## Calculated work function and density of states near the Fermi level of films that contain niobium

The table below lists the work function and density of states near the Fermi level of 6 films that contain niobium. All values were calculated with r2SCAN+rVV10 using VASP 6.6.1. The crystal structures were relaxed beforehand with LDA, a different method from the one used for these values.

| crystal | crystal structure | film | work function (eV) | DOS within 0.2 eV of the Fermi level (states/eV per atom) |
|---|---|---|---|---|
| TaNb2CN2(010) | Immm | 6.6 Å | 3.287 | 0.6 |
| Ta3Nb2(001) | C2/m | 10.3 Å | 3.799 | 1.2 |
| TiNb2Al9(100) | C2/m | 13.6 Å | 4.389 | 0.5 |
| TiTaNbMo3(010) | Cmm2 | 4.5 Å | 4.670 | 1.0 |
| NbSiC2(10-10) | P6_3mc | 8.3 Å | 4.765 | 0.3 |
| Zr2NbB6(11-20) | – | 9 Å, Nb at the surface | 4.895 | 0.3 |

The mean density of states near the Fermi level is 0.9 states/eV per atom for the 3 crystals that contain tantalum, and 0.4 states/eV per atom for those that do not. There is a tendency in the table for the density of states near the Fermi level to be lower where the work function is larger. An exception is Ta3Nb2(001). Its work function (3.799 eV) is larger than that of TaNb2CN2(010) (3.287 eV), while its density of states near the Fermi level (1.2 states/eV per atom) is higher than that of TaNb2CN2(010) (0.6 states/eV per atom).